For 6 elemental crystals, the density and volume per atom given in the table were obtained from PBE+D4 calculations performed with the unnamed plane-wave code.

| crystal | density (g/cm³) | volume per atom (Å³) |
|---|---|---|
| Rh (fcc) | 12.6 | 13.6 |
| Ir (C2/m) | 22.5 | 14.2 |
| Pt (bcc) | 21.1 | 15.4 |
| Nb (bcc) | 8.6 | 17.9 |
| Sn (bcc) | 7.5 | 26.2 |
| Ca (hcp) | 1.6 | 41.8 |

The highest density in the table is found for Ir, at 22.5 g/cm³, and the lowest for Ca, at 1.6 g/cm³. The density tends to decrease as the volume per atom increases, so that crystals whose volume per atom is larger mostly show a lower density. Not all pairs follow the trend. For Ir, the volume per atom is larger than for Rh (14.2 Å³ against 13.6 Å³), while the density of Ir (22.5 g/cm³) is higher than that of Rh (12.6 g/cm³). The atoms of Ir are heavier on average than those of Rh (192 u against 103 u), and this outweighs the larger volume per atom of Ir, so that Ir is the denser of the two.